Calculated effective electron mass, band gap and effective hole mass for crystals of space group R3 that contain oxygen

This table holds calculated values of effective electron mass, band gap and effective hole mass for 13 crystals of space group R3 that contain oxygen. The calculations used LDA and were run in SIESTA. Structures used here come from earlier relaxations with PBE. The mean atomic mass is not a result of the calculations. It follows directly from the formula.

\begin{tabular}{lrrrr}
\hline
crystal & mean atomic mass (u) & electron mass (mₑ) & band gap (eV) & hole mass (mₑ) \\
\hline
ScAl2GaO6 & 26 & 0.437 & 4.305 & 1.7 \\
MgZnSiGeO6 & 29 & 0.317 & 3.324 & 3.1 \\
NaLiNb2O6 & 31 & 1.411 & 3.090 & 2.8 \\
TaNbH2O6 & 37 & 0.683 & 2.300 & 1.0 \\
NaLiTaNbO6 & 40 & 1.310 & 3.069 & 2.8 \\
KLiTaNbO6 & 42 & 0.830 & 2.420 & 1.7 \\
Zn2GeSnO6 & 42 & 0.190 & 1.545 & 2.3 \\
NaLiTa2O6 & 49 & 0.859 & 3.142 & 2.6 \\
Ga3In3WO12 & 49 & 0.253 & 1.729 & 4.2 \\
ZnCdSn2O6 & 51 & 0.153 & 0.958 & 2.7 \\
HfZnCdGeO6 & 52 & 0.279 & 2.261 & 2.2 \\
HfCd2GeO6 & 57 & 0.267 & 1.844 & 2.3 \\
TaNbAg2O6 & 59 & 0.803 & 1.867 & 1.8 \\
\hline
\end{tabular}

In these data, the effective hole mass does not follow the effective electron mass in any clear way.